**Computed formation energy, Young's modulus and elastic constant C44 for crystals that contain oxygen**

For 8 crystals that contain oxygen, the table gives formation energy, Young's modulus and elastic constant C44 as calculated with WC in GPAW 26.7.0.

```
crystal           structure  formation energy (eV/atom)  Young's modulus (GPa)  C44 (GPa)
WO3               ReO3 type                     -2.1741                    334         70
SrGe2PbO6             Fm-3m                     -1.8556                    301        144
BaGe2PbO6             Fm-3m                     -1.7976                    287        147
MgTiO3     cubic perovskite                     -2.5883                    238         73
ZnO               rock salt                     -1.3572                    189         85
CdO               rock salt                     -1.0554                    132         47
TiSiO4                F-43m                     -2.8813                     71         34
ZrSiO4                F-43m                     -3.0149                     56         26
```

With 334 GPa, WO3 has the highest Young's modulus in the table, while ZrSiO4 has the lowest, 56 GPa. Crystals with a higher Young's modulus mostly have a higher elastic constant C44 as well, though not without exceptions. Against the trend, the elastic constant C44 of WO3 (70 GPa) is lower than that of BaGe2PbO6 (147 GPa), even though the Young's modulus of WO3 is higher, 334 GPa against 287 GPa.